### Calculated work function and density of states near the Fermi level of films with (110) faces that contain silicon

PBEsol calculations performed in Quantum ESPRESSO provide the work function and density of states near the Fermi level of the 8 films with (110) faces that contain silicon collected here.

| crystal | crystal structure | film | work function (eV) | DOS within 0.2 eV of the Fermi level (states/eV per atom) |
|---|---|---|---|---|
| NiSi2(110) | fluorite | 11.4 Å | 4.7 | 0.263 |
| BaCaSi4(110) | C222_1 | 13.0 Å | 2.8 | 0.335 |
| CoNiPt2Si4(110) | – | 9 Å, Co at the surface | 5.0 | 0.407 |
| CoSi2(110) | – | 10 Å, Co at the surface | 4.8 | 0.480 |
| Ta2W3Si10(110) | – | 11 Å, Ta at the surface | 3.9 | 0.527 |
| FeSi2(110) | fluorite | 9.4 Å | 4.9 | 0.740 |
| TiSi(110) | rock salt | 7.1 Å | 4.5 | 0.909 |
| Fe3Si(110) | Fm-3m | 3.9 Å | 4.9 | 1.074 |

Within this set, the density of states near the Fermi level gives no useful indication of the work function. With 5.0 eV, CoNiPt2Si4(110) has the largest work function of all entries, whereas the work function of BaCaSi4(110), 2.8 eV, is the smallest.